On the density of states near the Fermi level and work function of films that contain molybdenum

The table below lists the density of states near the Fermi level and work function of 8 films that contain molybdenum. All values were calculated with PBE using VASP 6.6.1. Prior to these calculations, the structures had been relaxed with LDA.

| crystal | crystal structure | film | DOS within 0.2 eV of the Fermi level (states/eV per atom) | work function (eV) |
|---|---|---|---|---|
| WMoSi4(110) | P4/mmm | 9.0 Å | 0.436 | 4.3 |
| NbMoAs2(100) | Imm2 | 5.0 Å | 0.442 | 4.5 |
| NiMo2B2(010) | Immm | 9.0 Å | 0.469 | 5.1 |
| Mo2N(10-11) | R-3m | 4.9 Å | 0.680 | 4.1 |
| MoP(10-10) | NiAs type | 5.5 Å | 0.688 | 4.7 |
| Mo2P2O(0001) | R-3m | 6.2 Å | 0.947 | 4.8 |
| TiMo(010) | Cmmm | 11.5 Å | 1.116 | 4.6 |
| Ta5W7Mo2(100) | – | 11 Å, Mo at the surface | 1.235 | 4.1 |

No clear relation between the density of states near the Fermi level and the work function can be discerned in this table.